**Table of volume per atom, maximum zone-centre phonon frequency without LO shift and longitudinal speed of sound for crystals that contain tellurium**

The values of volume per atom, maximum zone-centre phonon frequency without LO shift and longitudinal speed of sound shown here for 10 crystals that contain tellurium come from PBE+D3 calculations carried out in CP2K 2026.2. The mean atomic mass depends only on the formula, so it is not an outcome of the calculations.

| crystal | structure | volume per atom (Å³) | max. phonon at Γ, no LO shift (cm⁻¹) | mean atomic mass (u) | longitudinal speed of sound (km/s) |
|---|---|---|---|---|---|
| AlInCu2Te4 | I-4 | 28.94 | 300 | 97.41 | 3.8 |
| Cd5Hg2TeS6 | R3m | 26.97 | 292 | 91.66 | 3.6 |
| Cd3TeSeS | P3m1 | 29.49 | 262 | 95.98 | 3.5 |
| Cd2TeS | P3m1 | 30.24 | 253 | 96.12 | 3.4 |
| Hg3TeSeS | P3m1 | 30.17 | 236 | 140.07 | 2.8 |
| LiSbTe2 | R-3m | 28.18 | 212 | 95.97 | 3.5 |
| ZnHg2Te3 | I-4m2 | 33.22 | 171 | 141.56 | 3.0 |
| CdTe | wurtzite | 35.35 | 146 | 120.00 | 3.1 |
| CdTe | zinc blende | 35.01 | 145 | 120.00 | 3.2 |
| HgTe | wurtzite | 35.77 | 136 | 164.09 | 2.6 |

Broadly speaking, crystals whose longitudinal speed of sound is higher mostly have a lower mean atomic mass. Comparing AlInCu2Te4 and LiSbTe2 shows an exception. The longitudinal speed of sound is higher for AlInCu2Te4 (3.8 km/s) than for LiSbTe2 (3.5 km/s). The mean atomic mass, however, is higher for AlInCu2Te4 (97.41 u) than for LiSbTe2 (95.97 u). In this set, HgTe has the lowest longitudinal speed of sound, at 2.6 km/s, and AlInCu2Te4 the highest longitudinal speed of sound, at 3.8 km/s.